### Density, lattice parameter a and formation energy in crystals with the Heusler structure

For 13 crystals with the Heusler structure, the density, lattice parameter a and formation energy were calculated with PET-OMat-S using UPET, and the results are collected in the following table.

```
crystal,density (g/cm³),a (Å),formation energy (eV/atom)
Ni2CuAg,9.40,5.888,0.244
CdCu2Pb,9.94,6.683,0.232
CoCu2Sn,9.10,6.059,0.189
Cu2AgGe,8.73,6.164,0.099
VPd2Pb,11.12,6.552,-0.014
NbWMo2,11.86,6.403,-0.093
LiCu2Ge,6.71,5.891,-0.195
LiAgPd2,8.77,6.284,-0.222
TiAl2Co,4.80,6.061,-0.290
KNa2As,2.57,7.447,-0.358
MnAlCo2,7.22,5.685,-0.377
Mg2ZnPd,5.43,6.459,-0.417
LiMg2Pd,3.94,6.488,-0.474
```

Of all the entries, MnAlCo2 shows the smallest lattice parameter a and KNa2As the largest, with values of 5.685 Å and 7.447 Å respectively. No clear connection between the lattice parameter a and the formation energy can be seen among these crystals.